### Band gaps in a set of crystals of space group Cm

For 11 crystals of space group Cm, the band gaps were obtained from PBE calculations carried out with GPAW with local orbitals, and the results are collected in the following table. Mean atomic masses are fixed by the chemical formula and therefore require no calculation.

```
crystal       band gap (eV)  mean atomic mass (u)
SiO2                  6.335                    20
Si2SnPb5              0.000                   151
Be3Cd5Te8             1.072                   101
Hf2TiSi3C6            1.135                    47
Si6Sn5C               0.000                    65
Ge2SnSe3              0.178                    83
Mg3In2SiO8            2.193                    33
HfGeSn2As4            0.201                    99
AlGaIn3Sb5            0.000                   105
Zn2Cd3TeSe4           0.612                    91
MgIn2Cd2SiO8          1.012                    45
```

As a rule, those crystals whose band gap is larger have a mean atomic mass that is lower. Not every crystal fits. Be3Cd5Te8 has a larger band gap than Si6Sn5C (1.072 eV against 0.000 eV), but a higher mean atomic mass (101 u against 65 u). For the 3 crystals that contain oxygen, the band gap averages 3.180 eV. The other crystals have a mean value of 0.400 eV. The band gaps from PBE generally fall short of those found by measurement.